Calculations with r2SCAN in the unnamed plane-wave code give the gap between filled and empty levels, defect formation energy and maximum shift of a host atom listed below for 8 point defects in crystals that contain cadmium.

| crystal | crystal structure | defect | gap between filled and empty levels (eV) | defect formation energy (eV) | max. shift of a host atom (Å) |
|---|---|---|---|---|---|
| CdHgTeSe | P3m1 | F interstitial, cell of 37 atoms | 0.00 | -1.97 | 0.40 |
| Zn2In2CdO6 | R3m | In-on-Cd antisite, cell of 44 atoms | 0.00 | -0.76 | 0.22 |
| Cd6TeSe5 | P3m1 | Te-on-Se antisite (site 5 of 5), cell of 36 atoms | 0.58 | 0.45 | 0.14 |
| In2CdSiAs4 | I-42m | In-on-Si antisite, cell of 32 atoms | 0.00 | 0.49 | 0.23 |
| Mg2ZnCdO4 | P4/mmm | Cd-on-Zn antisite, cell of 32 atoms | 1.01 | 0.58 | 0.12 |
| Zn5Cd5Te8S2 | Cm | Zn interstitial, cell of 41 atoms | 1.17 | 1.27 | 1.22 |
| CdPtF6 | R-3 | F vacancy, cell of 31 atoms | 1.59 | 3.53 | 0.37 |
| MgCdSe2 | P3m1 | Se-on-Mg antisite, cell of 36 atoms | 1.38 | 4.74 | 0.17 |

In most cases, the crystals with a higher defect formation energy are also those with a larger gap between filled and empty levels. One exception concerns the In-on-Si antisite in In2CdSiAs4 and the Te-on-Se antisite in Cd6TeSe5. The defect formation energy is higher for the In-on-Si antisite in In2CdSiAs4 (0.49 eV) than for the Te-on-Se antisite in Cd6TeSe5 (0.45 eV), while the gap between filled and empty levels of the In-on-Si antisite in In2CdSiAs4, at 0.00 eV, is smaller than that of the Te-on-Se antisite in Cd6TeSe5, at 0.58 eV.